This entry records calculated maximum shift of a host atom and outward shift of the neighbours for 16 point defects in crystals that contain molybdenum. All values were obtained with SevenNet-l3i5 as implemented in SevenNet.

```
crystal,crystal structure,defect,max. shift of a host atom (Å),mean outward shift of neighbours (Å)
NiMoP2,P-3m1,"Ni-on-Mo antisite, +0.8% biaxial strain in the (0001) plane, cell of 36 atoms",0.272,-0.2
W2MoN3,R32,"N vacancy, cell of 23 atoms",0.189,-0.1
Pt2MoSi3,Pmc2_1,"Pt vacancy (5-fold site), cell of 23 atoms",0.185,-0.1
NbMoN2,P-6m2,"Mo-on-Nb antisite, cell of 36 atoms",0.238,-0.1
TaMo,R-3m,"Mo-on-Ta antisite (next to 2 Mo and 6 Ta), cell of 32 atoms",0.039,0.0
TiMo7N8,P3m1,"Ti-on-Mo antisite (site 1 of 3), cell of 32 atoms",0.130,0.0
Fe3Mo3N,Fd-3m,"Fe vacancy (12-fold site), cell of 27 atoms",0.082,0.0
Mo4Te4SeS3,–,"Mo vacancy (next to 3 S and 3 Te), sheet, cell of 35 atoms",0.140,0.0
AlMo3,Pm-3n,"Mo vacancy, cell of 31 atoms",0.067,0.0
MoP,WC type,"Mo vacancy, cell of 35 atoms",0.119,0.0
MoN,P6_3mc,"Mo vacancy (site 2 of 2), cell of 31 atoms",0.237,0.0
Sr4AlMoO8,Cmmm,"O vacancy (next to 1 Mo), cell of 27 atoms",0.165,0.0
TaWMoP3,P3m1,"Ta-on-W antisite, cell of 24 atoms",0.099,0.0
Ti3Al2Mo3C4,P3m1,"Ti vacancy (site 1 of 3), cell of 47 atoms",0.138,0.1
W2MoSi6,C222,"Si-on-W antisite, cell of 36 atoms",0.187,0.1
SrMoSnO6,P312,"O vacancy, cell of 26 atoms",0.344,0.3
```

Of the crystals in the table, the O vacancy in SrMoSnO6 has the largest maximum shift of a host atom (0.344 Å) and the Mo-on-Ta antisite in TaMo the smallest (0.039 Å). No clear relation between the outward shift of the neighbours and the maximum shift of a host atom is apparent in this table.